For 17 crystals that contain chromium, the formation energy and volume per atom were calculated with PBE using VASP, and the results are given below.

\begin{tabular}{lrrr}
\hline
crystal & structure & formation energy (eV/atom) & volume per atom (Å³) \\
\hline
Sm10Zn3Cr & P6\_3/mmc & -0.03 & 28.2 \\
La6Mg16CrCd6 & Fm-3m & -0.16 & 25.4 \\
SmCr6Pb4 & Amm2 & 0.50 & 21.6 \\
Y3Cr3Co5Sn4 & P6\_3mc & -0.22 & 17.8 \\
Er3Cr4Pd8 & Fm-3m & -0.36 & 17.4 \\
Nd5Cr2C6 & R-3m & 0.43 & 16.7 \\
Hf3Ti6Cr4Ni & P6\_3/mmc & -0.08 & 16.2 \\
Tb2Cr2Fe9Rh6 & R-3m & -0.10 & 14.5 \\
LaCr9Si4 & I4/mcm & -0.21 & 13.7 \\
DyCr5Fe2Cu5 & Imm2 & 0.17 & 13.2 \\
TaCrCu6 & P2\_1/m & 0.18 & 13.2 \\
Cr2MoSi & Ama2 & -0.28 & 12.7 \\
YCr5Fe7 & Imm2 & 0.02 & 12.5 \\
HoCr12B6 & R-3m & -0.14 & 10.8 \\
CrRuWB2 & Pnnm & -0.37 & 10.4 \\
NbCr3Be8 & P3m1 & -0.19 & 9.5 \\
Cr5B4C2 & Cmmm & -0.09 & 8.1 \\
\hline
\end{tabular}

The highest formation energy in the table is found for SmCr6Pb4 (0.50 eV/atom), the lowest for CrRuWB2 (-0.37 eV/atom). No clear relation between the volume per atom and the formation energy is seen in this table.